Computed values of Fermi velocity and mean nearest-neighbour distance for crystals of space group Pmmm

The following table gives the calculated Fermi velocity and mean nearest-neighbour distance of 11 crystals of space group Pmmm. The calculations were carried out with PBEsol in VASP.

| crystal | mean Fermi velocity (×10⁵ m/s) | mean nearest-neighbour distance (Å) |
|---|---|---|
| MnFeCoPt | 2.560 | 2.538 |
| NiPtRu2 | 2.985 | 2.525 |
| CoCu3 | 3.057 | 2.454 |
| TiVGe2 | 3.713 | 2.562 |
| TiNbAl2 | 3.853 | 2.790 |
| TaCo2Mo | 4.115 | 2.603 |
| InNiCuPd | 4.898 | 2.649 |
| AgSbS2 | 5.486 | 2.494 |
| InNiCuAg | 6.320 | 2.663 |
| ZnCu3 | 9.351 | 2.528 |
| AlGaCu | 10.360 | 2.489 |

The values of the Fermi velocity are scattered without apparent order when they are set against the mean nearest-neighbour distance. At one end of the range lies TiNbAl2, with a mean nearest-neighbour distance of 2.790 Å, and at the other end lies CoCu3, with a mean nearest-neighbour distance of 2.454 Å.